Here are 9 films with (11-20) faces that contain tin, each with its surface energy and mean nearest-neighbour distance as calculated by PET-OMAD-S. The calculations were run in UPET.

| crystal | crystal structure | film | surface energy (J/m²) | mean nearest-neighbour distance (Å) |
|---|---|---|---|---|
| Sn3TeSe2(11-20) | P-3m1 | 4.4 Å | 0.241 | 2.78 |
| GeSnTeSe(11-20) | R3m | 4.2 Å | 0.253 | 2.67 |
| Sn5Se4S(11-20) | R-3m | 8.4 Å | 0.289 | 2.74 |
| Sn2SbBr(11-20) | P-6m2 | 4.3 Å | 0.319 | 2.89 |
| CdSnP2(11-20) | R3m | 8.5 Å | 0.558 | 2.48 |
| Ge2SnPb(11-20) | R3m | 4.5 Å | 0.600 | 2.67 |
| CuAuPdSn2(11-20) | P3m1 | 8.9 Å | 0.790 | 2.63 |
| CuAuSn2(11-20) | P-3m1 | 8.5 Å | 0.860 | 2.64 |
| Si3Ge2Sn2C3(11-20) | R3m | 5.4 Å | 1.023 | 1.99 |

Of all the crystals in the table, Sn2SbBr(11-20) has the largest mean nearest-neighbour distance, at 2.89 Å, and Si3Ge2Sn2C3(11-20) has the smallest, at 1.99 Å. Crystals with a higher surface energy tend to have a smaller mean nearest-neighbour distance. The tendency does not hold everywhere. Compared with GeSnTeSe(11-20), Sn2SbBr(11-20) has a higher surface energy (0.319 J/m² against 0.253 J/m²) but a larger mean nearest-neighbour distance (2.89 Å against 2.67 Å). Likewise, when CuAuSn2(11-20) is compared with CdSnP2(11-20), the surface energy is higher for CuAuSn2(11-20) (0.860 J/m², against 0.558 J/m² for CdSnP2(11-20)), but the mean nearest-neighbour distance of CuAuSn2(11-20) is larger than that of CdSnP2(11-20), with 2.64 Å against 2.48 Å.